Calculated mean nearest-neighbour distance and degree of spin polarisation near the Fermi level of crystals that contain manganese

The table lists mean nearest-neighbour distance and degree of spin polarisation near the Fermi level for 12 crystals that contain manganese, all calculated with PBEsol in Quantum ESPRESSO.

| crystal | mean nearest-neighbour distance (Å) | degree of spin polarisation (%) |
|---|---|---|
| CaMnSi (P4/nmm) | 2.568 | 5 |
| Na2Mn2AsP (P4mm) | 2.502 | 9 |
| MnFePd6 (Fm-3m) | 2.719 | 16 |
| Mn3ZnN (Pm-3m) | 2.018 | 17 |
| Mn3In2Ru3C2 (Pmmm) | 2.138 | 27 |
| Mn2NiSi (F-43m) | 2.419 | 27 |
| Mn6In2CN (P4/mmm) | 2.069 | 28 |
| MnFeCo (I4mm) | 2.416 | 38 |
| Mn3Fe4 (R-3m) | 2.388 | 43 |
| MnFeCo3Pd3 (R-3m) | 2.609 | 55 |
| MnCoSb (half-Heusler) | 2.480 | 96 |
| MnCo2Si (Heusler) | 2.408 | 98 |

Here, knowing the mean nearest-neighbour distance of a crystal says little about its degree of spin polarisation near the Fermi level.